A table of band gap and formation energy for crystals of 5 elements

Below you will find 6 crystals of 5 elements, together with their band gap and formation energy. These numbers were calculated using the unnamed code and PBEsol.

| crystal | structure | band gap (eV) | formation energy (eV/atom) |
|---|---|---|---|
| TaWMo2Si4Ge4 | Imm2 | 0.00 | -0.34 |
| Sr2MgCd3Bi2Sb2 | Cm | 0.00 | -0.50 |
| Sr2Mg3CdBi2Sb2 | Cm | 0.62 | -0.63 |
| CeCu2BiSe2O2 | P4mm | 0.00 | -1.29 |
| LaCu2BiSe2O2 | P4mm | 0.26 | -1.36 |
| Ba2CaTi4PbO12 | Fmm2 | 2.24 | -3.00 |

Broadly speaking, where the formation energy is higher, the band gap is smaller. Compare Sr2Mg3CdBi2Sb2 with CeCu2BiSe2O2. Although Sr2Mg3CdBi2Sb2 has the higher formation energy of the two (-0.63 eV/atom and -1.29 eV/atom), its band gap of 0.62 eV is larger than the 0.00 eV of CeCu2BiSe2O2. Of the crystals in the table, TaWMo2Si4Ge4 has the highest formation energy, at -0.34 eV/atom, and Ba2CaTi4PbO12 has the lowest, at -3.00 eV/atom. The mean formation energy is -1.88 eV/atom for the 3 crystals that contain oxygen, and -0.49 eV/atom for those that do not.